Below are 9 crystals of space group P3m1. Their minimum optical phonon frequency and maximum zone-centre phonon frequency without LO shift were calculated using PET-OMat-S as implemented in UPET.

| crystal | min. optical phonon at Γ (cm⁻¹) | max. phonon at Γ, no LO shift (cm⁻¹) |
|---|---|---|
| Hg4Se3S | 21.4 | 228 |
| Zn5NiO6 | 46.4 | 534 |
| Si2Sn3C3 | 30.1 | 972 |
| MnNiPt | 75.4 | 272 |
| Ce2AsN | 32.5 | 321 |
| Ga2InAsP2 | 50.6 | 348 |
| Ga3AsP2 | 60.9 | 355 |
| Ga4In2As3N3 | -25.0 | 622 |
| Al4Sb3As | 42.0 | 345 |

The values give no clear sign that minimum optical phonon frequency and maximum zone-centre phonon frequency without LO shift are connected in this set. At the top end, MnNiPt reaches a minimum optical phonon frequency of 75.4 cm⁻¹, and at the bottom end Ga4In2As3N3 has -25.0 cm⁻¹.

A negative frequency in this table marks an imaginary phonon mode, and a structure with one is not stable in this form.